The table below lists the c-axis Drude plasma energy, lattice parameter c, elastic constant C12 and basal-plane product of resistivity and mean free path of 9 crystals with the hcp structure, all calculated with r2SCAN in the unnamed plane-wave code.

```
crystal  c-axis Drude plasma energy (eV)   c (Å)  C12 (GPa)  basal-plane product of resistivity and mean free path (×10⁻¹⁶ Ω m²)
Re                                  8.84  4.4682      294.4                                                                7.271
Tc                                  9.43  4.3832      244.5                                                                5.621
Os                                  9.59  4.3198      239.9                                                                6.520
Ag                                  9.20  4.7980       90.0                                                                8.290
Al                                 13.29  4.6938       67.2                                                                5.142
Zr                                  4.30  5.1671       65.3                                                               16.730
Sc                                  4.91  5.1916       43.8                                                               15.062
Lu                                  5.18  5.4536       33.0                                                               15.430
Na                                  6.12  6.1704        7.8                                                               14.280
```

The elastic constant C12 and the lattice parameter c tend to move in opposite directions: where the elastic constant C12 is higher, the lattice parameter c is mostly smaller. The tendency does not hold for every pair. Re has the higher elastic constant C12 (294.4 GPa against 239.9 GPa for Os), yet its lattice parameter c of 4.4682 Å is larger than that of Os, at 4.3198 Å. Among the entries, Re has the highest elastic constant C12 at 294.4 GPa, while Na has the lowest, at 7.8 GPa.